The table below lists the substitution energy and change in volume per atom of 13 point defects in crystals that contain hafnium, calculated with PBEsol in VASP 6.6.1.

| crystal | crystal structure | defect | substitution energy (eV) | change in volume (%) |
|---|---|---|---|---|
| HfTaMoSi6 | P2 | Pb-doped, cell of 36 atoms | 6.0 | 2.90 |
| Ba2HfPbO6 | Fm-3m | Ta-doped, cell of 40 atoms | -6.4 | -0.06 |
| HfO2 | P4_2/nmc | Si-doped, cell of 24 atoms | 3.0 | -2.21 |
| MgHfB4 | Pmmm | Ag-doped, cell of 24 atoms | 2.2 | 0.50 |
| Hf2TiCN2 | P3m1 | Se-doped, cell of 24 atoms | 2.0 | 4.89 |
| HfTiO4 | C2/m | Ta-doped, cell of 36 atoms | 2.2 | -0.52 |
| HfWO4 | Cmmm | Ta-doped, cell of 24 atoms | -3.2 | 0.64 |
| Zr2Hf2CN3 | R-3m | W-doped, cell of 32 atoms | 3.7 | -1.13 |
| Hf4Al3 | P6/mmm | Cd-doped, cell of 28 atoms | 0.8 | 0.55 |
| Hf2Ta3C5 | R-3m | S-doped, cell of 30 atoms | 0.0 | 2.42 |
| HfSnS4 | Imma | Al-doped, cell of 24 atoms | -0.9 | -3.00 |
| ZrHf3O8 | I-42m | V-doped, cell of 24 atoms | 4.3 | -0.25 |
| HfSiO4 | I4_1/amd | Y-doped, cell of 36 atoms | 3.0 | 2.18 |

No clear relation between change in volume per atom and substitution energy shows up in this table. Of the crystals in the table, 3 contain carbon. Their mean change in volume per atom is 2.06 %, compared with 0.07 % for the remainder.